Using UPET 0.3.1 and PET-OMat-S, I worked out the change in volume per atom and distance to the site's neighbours of 19 point defects in crystals that contain ruthenium. The results are gathered in the table.

\begin{tabular}{lrrrr}
\hline
crystal & crystal structure & defect & change in volume (\%) & mean distance to neighbours (Å) \\
\hline
RuO2 & rutile & 25\% Cl & 16.911 & 2.376 \\
Mg3Sc2Ru & P4/mmm & Ca-doped, cell of 54 atoms & 1.373 & 3.272 \\
AlRu & CsCl type & Ti-doped, cell of 32 atoms & 1.153 & 2.739 \\
RhRu5 & Pmm2 & 10\% Pt & 1.075 & 2.731 \\
Al6Co5Ru & P4/mmm & Mn-doped, cell of 24 atoms & 0.909 & 2.525 \\
Pd3Ru3Re2 & C2/m & Au-doped, cell of 32 atoms & 0.767 & 2.797 \\
RuSb2 & Pnnm & Cu-doped, cell of 24 atoms & 0.659 & 2.691 \\
Ru4Si3Ge & R3 & Ir-doped, cell of 32 atoms & 0.264 & 2.746 \\
PtRu & P4/mmm & Ir-doped, −1.6\% biaxial strain in the (001) plane, cell of 32 atoms & 0.108 & 2.733 \\
Ru & hcp & 2.78\% V & -0.171 & 2.684 \\
Ti2AlRu & P4/mmm & 25\% Ga & -0.238 & 2.897 \\
Ti2TaNbRu4 & R-3m & W-doped, cell of 32 atoms & -0.422 & 2.727 \\
Al4Cu2PtRu & Cmm2 & 6.25\% Fe & -0.500 & 2.701 \\
PtRhRu2 & P3m1 & 6.25\% Co & -0.588 & 2.697 \\
Al2NiAgRu & I4mm & Pt-doped, cell of 25 atoms & -0.645 & 2.849 \\
Ti4NiRu5 & P4/mmm & 20\% Fe & -1.600 & 2.729 \\
TiTaAl2Ru2 & Pmm2 & 25\% Co & -1.789 & 2.602 \\
Al3NiRu2 & Cmmm & 25\% Fe & -2.209 & 2.714 \\
LiRuF6 & R-3 & Co-doped, cell of 32 atoms & -2.800 & 1.789 \\
\hline
\end{tabular}

Of all the crystals in the table, RuO2 with 25% Cl has the largest change in volume per atom, 16.911 %. The smallest change in volume per atom, -2.800 %, belongs to Co-doped LiRuF6. Knowing the change in volume per atom of a crystal in this table does not help much in guessing its distance to the site's neighbours.